A comparison of distance to the site's neighbours, maximum gap near the Fermi level and change in volume per atom across point defects in crystals that contain tellurium

Calculations with PBEsol in the unnamed code provide the distance to the site's neighbours, maximum gap near the Fermi level and change in volume per atom of 18 point defects in crystals that contain tellurium, which are set out in the table below.

```
crystal       crystal structure                      defect  mean distance to neighbours (Å)  max. gap near the Fermi level (eV)  change in volume (%)
BaTe                  rock salt  Bi-doped, cell of 32 atoms                           3.5110                                0.99                   0.3
SrTe                  rock salt  Hg-doped, cell of 32 atoms                           3.1785                                0.66                  -1.2
Sn2Pb4Te5Se                P3m1  Ag-doped, cell of 36 atoms                           3.0337                                0.40                  -2.0
PbTe                  rock salt   P-doped, cell of 32 atoms                           3.0084                                0.65                  -0.9
Zn3Te2Se                  I-4m2   I-doped, cell of 30 atoms                           2.8144                                0.98                   1.7
Mg2Cd3Te3Se2                 Cm  Sb-doped, cell of 30 atoms                           2.7568                                0.72                  -0.2
CdTe                   wurtzite  Ga-doped, cell of 36 atoms                           2.7442                                0.51                   0.0
Mg2Cd2Te3Se                  C2  Ga-doped, cell of 32 atoms                           2.7341                                1.04                   0.0
MgTe                   wurtzite  Ge-doped, cell of 36 atoms                           2.7162                                1.32                  -0.5
Zn3CdTe4                     Pm                    16.7% Al                           2.6990                                0.82                   1.7
Mg2Zn2Hg3Te7                 Cm  Al-doped, cell of 28 atoms                           2.6746                                0.43                   1.5
GaCd2AgTe4                I-42m  Al-doped, cell of 32 atoms                           2.6324                                0.53                   0.0
MgCd3Te4                    R3m                    6.25% As                           2.5899                                0.81                  -1.5
ZnCdTeSe                     Cm                    8.33% Al                           2.5851                                0.22                   0.8
BeTe                zinc blende  Sn-doped, cell of 54 atoms                           2.4820                                0.99                   0.1
Zn2TeSe                   P-4m2  As-doped, cell of 32 atoms                           2.3960                                0.89                  -0.4
Zn5CdTeSe5                   Cm                      10% Cu                           2.3944                                0.81                  -1.2
MgZn4Te2Se3                  Cm                    16.7% As                           2.3930                                1.13                  -0.4
```

Taken as a group, the 7 crystals that contain zinc show a mean change in volume per atom of 0.5 %, compared with -0.5 % for the others. In this table, the change in volume per atom and the maximum gap near the Fermi level do not appear to be related in any clear way.